## Gallium-doped crystals: gap between filled and empty levels and maximum atomic spin moment

We compute the gap between filled and empty levels and maximum atomic spin moment of 6 gallium-doped crystals with HSE06, using the unnamed code, and collect the results in the table. A relaxation with PBEsol precedes these calculations and fixes the structures.

| crystal | crystal structure | defect | gap between filled and empty levels (eV) | max. spin moment of an atom (μB) |
|---|---|---|---|---|
| SiO2 | C222_1 | Ga-doped, cell of 36 atoms | 0.3 | 0.3 |
| Sn3N4 | P31c | Ga-doped, cell of 28 atoms | 0.0 | 0.3 |
| La2Ti2O7 | Cmc2_1 | Ga-doped, cell of 44 atoms | 1.2 | 0.6 |
| SrTiGeO5 | P2_1/c | Ga-doped, cell of 32 atoms | 0.5 | 0.6 |
| ScInSi2O7 | C2 | Ga-doped, cell of 33 atoms | 1.5 | 0.4 |
| ZrO2 | P4_2/nmc | Ga-doped, cell of 24 atoms | 0.0 | 0.2 |

A larger maximum atomic spin moment tends to go with a larger gap between filled and empty levels in this set. Ga-doped SrTiGeO5 and Ga-doped ScInSi2O7 run against this tendency: Ga-doped SrTiGeO5 has the larger maximum atomic spin moment of the two (0.6 μB against 0.4 μB), yet its gap between filled and empty levels, 0.5 eV, is smaller than that of Ga-doped ScInSi2O7, 1.5 eV.